Below are 8 films that contain fluorine with their band gap, electron affinity and ionisation energy. We computed them with PBE, using SIESTA. Before the calculations, the structures were relaxed with PBEsol.

```json
[
  {"crystal": "MgZnHF3(110)", "crystal structure": "Cmcm", "film": "13.5 Å", "band gap (eV)": 5.5, "electron affinity (eV)": 2.203, "ionisation energy (eV)": 7.70},
  {"crystal": "Li2HfF6(10-10)", "crystal structure": "P-31m", "film": "4.3 Å", "band gap (eV)": 7.6, "electron affinity (eV)": 0.866, "ionisation energy (eV)": 8.51},
  {"crystal": "AlFeF5(100)", "crystal structure": "Immm", "film": "3.6 Å", "band gap (eV)": 0.5, "electron affinity (eV)": 4.807, "ionisation energy (eV)": 5.34},
  {"crystal": "Cs2NiF6(110)", "crystal structure": "Fm-3m", "film": "9.4 Å", "band gap (eV)": 1.4, "electron affinity (eV)": 5.844, "ionisation energy (eV)": 7.21},
  {"crystal": "SnF2(001)", "crystal structure": "P2_12_12_1", "film": "12.4 Å", "band gap (eV)": 3.5, "electron affinity (eV)": 1.917, "ionisation energy (eV)": 5.43},
  {"crystal": "Cs2PdF6(110)", "crystal structure": "Fm-3m", "film": "9.5 Å", "band gap (eV)": 2.0, "electron affinity (eV)": 5.075, "ionisation energy (eV)": 7.08},
  {"crystal": "NaMgF3(100)", "crystal structure": "Pnma", "film": "5.5 Å", "band gap (eV)": 6.0, "electron affinity (eV)": 1.575, "ionisation energy (eV)": 7.54},
  {"crystal": "Si3F(111)", "crystal structure": "–", "film": "9 Å, H-capped, F at the surface", "band gap (eV)": 0.9, "electron affinity (eV)": 5.582, "ionisation energy (eV)": 6.48}
]
```

The band gap is largest for Li2HfF6(10-10), with 7.6 eV, and smallest for AlFeF5(100), with 0.5 eV. A larger band gap tends to go with a smaller electron affinity. Cs2NiF6(110) is an exception. Its band gap is larger than that of AlFeF5(100) (1.4 eV against 0.5 eV), but its electron affinity is larger (5.844 eV against 4.807 eV).